# Computed density of states near the Fermi level, volume per atom and density for crystals that contain selenium

Listed below are the density of states near the Fermi level, volume per atom and density of 11 crystals that contain selenium, as calculated with r2SCAN+D3(BJ) in VASP. The column for mean atomic mass comes straight from the formula of each crystal, not from the calculations.

| crystal | structure | DOS within 0.2 eV of the Fermi level (states/eV per atom) | volume per atom (Å³) | density (g/cm³) | mean atomic mass (u) |
|---|---|---|---|---|---|
| TaTlSe4 | P-6m2 | 0.80 | 24.19 | 8.02 | 116.9 |
| GeTeSe | P3m1 | 0.50 | 25.50 | 6.06 | 93.1 |
| Cu2SeI2 | Pmmm | 0.93 | 30.37 | 5.03 | 92.0 |
| GaInSe2 | P4/mmm | 0.36 | 22.56 | 6.30 | 85.6 |
| TaWTe2Se2 | P-6m2 | 0.64 | 23.67 | 9.10 | 129.7 |
| YNbTe2Se2 | P-6m2 | 0.90 | 27.37 | 6.02 | 99.2 |
| ReMoSe4 | P-6m2 | 0.60 | 20.50 | 8.08 | 99.7 |
| TiSnSe4 | P2/m | 0.23 | 24.22 | 5.51 | 80.4 |
| GaSe | I4/mmm | 0.10 | 20.06 | 6.16 | 74.3 |
| NaGaTeSe | P6_3mc | 0.95 | 28.22 | 4.40 | 74.8 |
| Pt2Se3S | Cm | 0.07 | 20.43 | 8.93 | 109.9 |

The largest volume per atom in the table belongs to Cu2SeI2, at 30.37 Å³, and the smallest to GaSe, at 20.06 Å³. Crystals with a higher density of states near the Fermi level mostly have a larger volume per atom as well, though the rule does not hold for every pair. For ReMoSe4 and TiSnSe4 the tendency is reversed: density of states near the Fermi level 0.60 states/eV per atom against 0.23 states/eV per atom, volume per atom 20.50 Å³ against 24.22 Å³, so ReMoSe4 has the higher density of states near the Fermi level but the smaller volume per atom. A mean volume per atom of 26.19 Å³ is found for the 4 crystals that contain tellurium, and one of 23.19 Å³ for all others.